## Calculated lattice parameter b and mean nearest-neighbour distance of crystals of space group Pna2_1 that contain nitrogen

We used VASP 6.6.1 with PBEsol to calculate the lattice parameter b and mean nearest-neighbour distance of 6 crystals of space group Pna2_1 that contain nitrogen. The table shows the values.

```
crystal   b (Å)  mean nearest-neighbour distance (Å)
ZnSiN2   6.2408                               1.8148
ZnGeN2   6.4118                               1.8992
MgGeN2   6.6200                               1.9128
GaInN2   6.7287                               1.9963
ZnSnN2   6.7188                               2.0444
MgSnN2   6.8824                               2.0718
```

The mean nearest-neighbour distance is largest for MgSnN2 and smallest for ZnSiN2. Where the mean nearest-neighbour distance is larger, the lattice parameter b is usually larger too. Compare ZnSnN2 and GaInN2. The mean nearest-neighbour distance is 2.0444 Å for ZnSnN2 and 1.9963 Å for GaInN2. The lattice parameter b of ZnSnN2, 6.7188 Å, is nevertheless smaller than that of GaInN2, 6.7287 Å. The series ZnSiN2 1.8148 Å, ZnGeN2 1.8992 Å, ZnSnN2 2.0444 Å shows a mean nearest-neighbour distance that rises with each step down the group.